Listed below are the mean nearest-neighbour distance and formation energy of 9 crystals of space group P2. All values were calculated at the MACE-MPA-0 level, with MACE used throughout.

| crystal | mean nearest-neighbour distance (Å) | formation energy (eV/atom) |
|---|---|---|
| Si2GeSnO8 | 1.808 | -2.176 |
| HfSiGeSe6 | 2.366 | -0.361 |
| GeSnO4 | 1.819 | -1.647 |
| ZrHfSi2O8 | 1.811 | -3.066 |
| ZrHfTi2O8 | 1.967 | -3.399 |
| ZrHf2GeO8 | 1.995 | -3.134 |
| HfSiGeO6 | 1.703 | -2.721 |
| HfSiGeS6 | 2.203 | -0.517 |
| La2TaNbO8 | 2.016 | -3.352 |

Of all entries, HfSiGeSe6 has the largest mean nearest-neighbour distance and HfSiGeO6 the smallest, with 2.366 Å and 1.703 Å respectively. No clear relation between the formation energy and the mean nearest-neighbour distance is apparent in this table.